### Crystals that contain sulfur compared by refractive index at 193 nm and mean nearest-neighbour distance

Below are the refractive index at 193 nm and mean nearest-neighbour distance of 13 crystals that contain sulfur. They come from PBEsol calculations in VASP 6.6.1.

```
crystal            structure  refractive index at 193 nm  mean nearest-neighbour distance (Å)
CuBSeS            I2_12_12_1                        2.70                                 2.05
NaAlAgBS4                I-4                        2.42                                 2.15
AlCuS2              P6_3/mmc                        2.64                                 2.19
CaWS4                 I4_1/a                        1.35                                 2.32
AlGaTeS2                Pmm2                        2.05                                 2.34
Sc2CuAgS4                I-4                        1.85                                 2.35
TlCuS2                 P-4m2                        1.76                                 2.36
GaInAu2S4              I-42m                        2.05                                 2.37
Zn3Cd2TeS4               R3m                        1.86                                 2.40
AlGa2Ag3S6              P31m                        2.33                                 2.40
TiPbS3      cubic perovskite                        0.89                                 2.55
MgSn2SeS2             I4/mmm                        1.50                                 2.69
HgS                rock salt                        1.13                                 2.73
```

The refractive index at 193 nm is highest for CuBSeS, at 2.70, and lowest for TiPbS3, at 0.89. Crystals with a higher refractive index at 193 nm tend to have a smaller mean nearest-neighbour distance. AlGa2Ag3S6 and CaWS4 go against this trend. The refractive index at 193 nm of AlGa2Ag3S6 is higher (2.33 against 1.35). Yet its mean nearest-neighbour distance is larger: 2.40 Å against 2.32 Å. On average, the refractive index at 193 nm is 2.36 for the 4 crystals that contain aluminium. For the rest, it is 1.68.

Some of these crystals exist only on paper. The calculations do not show whether all of them can be made.